### Volume per atom and band gap of crystals that contain strontium

Here we have 16 crystals that contain strontium, and for each one the table lists the volume per atom and band gap, which we calculated with PBEsol in Quantum ESPRESSO.

```
crystal               volume per atom (Å³)  band gap (eV)
BaSrZrTiO6 (P4_2/m)                  13.23           2.42
BaSrScTaO6 (F-43m)                   13.39           3.15
SrHfO3 (Imma)                        13.51           4.04
BaSrZr2O6 (Imm2)                     14.18           3.51
BaSr2CaZr4O12 (Imm2)                 14.27           3.47
SrY2TiO6 (R32)                       14.55           2.24
BaSrF4 (P4/mmm)                      17.69           6.48
SrAgSF (P4/nmm)                      18.10           1.22
SrAg4P2 (R-3m)                       19.04           0.00
Sr2CaMgCu4As4 (C2/m)                 19.67           0.00
BaSrSi4 (C222_1)                     23.72           0.00
BaSrZnP2 (Cmc2_1)                    25.87           0.55
Sr2InTlHg4 (R-3m)                    26.01           0.00
Sr3Ca3Au2Hg2 (Amm2)                  30.32           0.00
SrMgTe2 (R-3m)                       30.64           1.61
BaSrTe2 (P4/mmm)                     39.22           1.45
```

If you sort by band gap, the volume per atom mostly goes down, so a larger band gap tends to come with a smaller volume per atom. Against the trend, SrMgTe2 has a larger band gap than SrAg4P2, 1.61 eV against 0.00 eV, and a volume per atom that is larger, 30.64 Å³ against 19.04 Å³. The volume per atom spans from 13.23 Å³ for BaSrZrTiO6 up to 39.22 Å³ for BaSrTe2. The 6 crystals that contain oxygen have a mean volume per atom of 13.86 Å³, and the rest have one of 25.03 Å³.